The unnamed code was used with rVV10 to calculate minimum optical phonon frequency, minimum direct gap and maximum zone-centre phonon frequency without LO shift. The calculations cover 13 crystals of two elements. The table below gives the results. Unlike the other values, the mean atomic mass requires no calculation. The formula determines it.

```
crystal        min. optical phonon at Γ (cm⁻¹)  minimum direct gap (eV)  mean atomic mass (u)  max. phonon at Γ, no LO shift (cm⁻¹)
BeCl2 (Ibam)                             78.08                      6.4                  26.6                                   665
Y2O3 (P-3m1)                            134.96                      4.3                  45.2                                   491
ZrS3 (P2_1/m)                            76.23                      1.3                  46.9                                   499
Y2S3 (P-3m1)                             87.79                      2.1                  54.8                                   301
Sc2Se3 (Pnma)                            55.70                      0.3                  65.4                                   258
SnO (Pmn2_1)                             94.39                      2.1                  67.4                                   464
FeBr3 (R-3)                              56.84                      0.4                  73.9                                   203
GaSe (C2/m)                              50.37                      0.7                  74.3                                   288
ZrSe2 (R-3m)                             16.30                      1.0                  83.1                                   246
Sb2Se3 (Pnma)                            12.29                      0.8                  96.1                                   206
GaTe (C2/m)                              38.68                      0.4                  98.7                                   261
PbS (P4/nmm)                             54.80                      0.9                 119.6                                   159
HgSe (P3_221)                            29.17                      0.7                 139.8                                   199
```

As a rule, the mean atomic mass is lower in crystals whose minimum optical phonon frequency is higher. SnO and ZrS3 are an example of an exception. Although the minimum optical phonon frequency of SnO is higher, at 94.39 cm⁻¹ against 76.23 cm⁻¹, its mean atomic mass is higher, at 67.4 u against 46.9 u. The comparison of PbS with ZrSe2 gives another exception. PbS reaches the higher minimum optical phonon frequency of the two, with 54.80 cm⁻¹ for PbS and 16.30 cm⁻¹ for ZrSe2. For mean atomic mass, the value of PbS is higher, with 119.6 u for PbS and 83.1 u for ZrSe2. The mean minimum optical phonon frequency is 32.77 cm⁻¹ for the 5 crystals that contain selenium and 77.72 cm⁻¹ for all others.